## Summary of ionisation energy, band gap, mean nearest-neighbour distance and electron affinity for films that contain nitrogen

All values in the table are calculated. They cover the ionisation energy, band gap, mean nearest-neighbour distance and electron affinity of 8 films that contain nitrogen and come from PBEsol runs in Quantum ESPRESSO.

| crystal | crystal structure | film | ionisation energy (eV) | band gap (eV) | mean nearest-neighbour distance (Å) | electron affinity (eV) |
|---|---|---|---|---|---|---|
| GaN(10-10) | wurtzite | 5.5 Å | 5.8 | 1.921 | 1.845 | 3.89 |
| AlN(001) | rock salt | 6.1 Å | 4.9 | 3.278 | 2.008 | 1.67 |
| Sc2Al5Ga3N10(11-20) | – | 8 Å, Sc at the surface | 4.4 | 2.320 | 1.884 | 2.08 |
| Li2SnN2(10-11) | P-3m1 | 5.0 Å | 3.1 | 1.100 | 2.075 | 2.04 |
| ScAlGaN3(010) | Imm2 | 8.7 Å | 4.5 | 1.880 | 2.071 | 2.67 |
| Ga2In2SbAsN2(11-20) | – | 7 Å, Sb at the surface | 4.4 | 0.171 | 2.168 | 4.24 |
| AlB2N3(100) | I-4m2 | 5.4 Å | 5.6 | 1.935 | 1.502 | 3.69 |
| YSc4N5(100) | I4/m | 10.8 Å | 3.5 | 0.237 | 2.142 | 3.30 |

On the whole, the mean nearest-neighbour distance is smaller where the band gap is larger. Not every pair fits. AlN(001) has a band gap of 3.278 eV and GaN(10-10) one of 1.921 eV, yet the mean nearest-neighbour distance of AlN(001) (2.008 Å) is larger than that of GaN(10-10) (1.845 Å).

AlN(001) has the largest band gap in the table (3.278 eV), and Ga2In2SbAsN2(11-20) the smallest band gap (0.171 eV). The mean band gap is 2.353 eV for the 4 crystals that contain aluminium and 0.857 eV for the others.